Calculated mean nearest-neighbour distance, elastic constant C33, density and elastic constant C13 for crystals of space group P4/mmm

Below you'll find mean nearest-neighbour distance, elastic constant C33, density and elastic constant C13 of 14 crystals of space group P4/mmm, as calculated with PET-OMAD-S in UPET.

| crystal | mean nearest-neighbour distance (Å) | C33 (GPa) | density (g/cm³) | C13 (GPa) |
|---|---|---|---|---|
| CsCdIBr2 | 3.019 | 49.69 | 5.0 | 15 |
| Li2InPb | 2.972 | 57.33 | 6.9 | 24 |
| BaSrBi6 | 3.520 | 62.09 | 9.7 | 37 |
| Cd2SeS | 2.759 | 131.67 | 6.6 | 44 |
| CaMg2BiN | 2.435 | 140.07 | 5.5 | 32 |
| NaLiAl2Se4 | 2.605 | 154.40 | 4.4 | 23 |
| AlCuAgPt | 2.642 | 169.86 | 11.5 | 124 |
| WMoSe6 | 2.438 | 174.75 | 5.4 | 33 |
| TiGa | 2.774 | 184.97 | 6.5 | 87 |
| ZnCuH2 | 1.901 | 204.06 | 6.7 | 53 |
| Sr2VInO6 | 2.089 | 276.45 | 5.7 | 79 |
| ZrVC2 | 2.196 | 556.21 | 6.4 | 105 |
| Hf2CN | 2.275 | 557.10 | 13.5 | 93 |
| HfMoN2 | 2.196 | 657.21 | 11.8 | 160 |

For CsCdIBr2 the elastic constant C33 is 49.69 GPa, the lowest in the set, whereas HfMoN2 reaches 657.21 GPa, the highest. Mostly, the crystals with a larger mean nearest-neighbour distance show a lower elastic constant C33. Against the tendency, TiGa and CaMg2BiN stand the other way round in elastic constant C33: TiGa has the larger mean nearest-neighbour distance (2.774 Å vs. 2.435 Å), but an elastic constant C33 of 184.97 GPa, which is higher than 140.07 GPa. One more exception concerns Hf2CN and ZnCuH2. The mean nearest-neighbour distance is 2.275 Å for Hf2CN and 1.901 Å for ZnCuH2, so the mean nearest-neighbour distance of Hf2CN is larger. Even so, Hf2CN ends up with an elastic constant C33 of 557.10 GPa, which is higher than the 204.06 GPa of ZnCuH2. Mean elastic constant C33: 451.46 GPa for the 3 crystals that contain nitrogen, 183.77 GPa for all the others.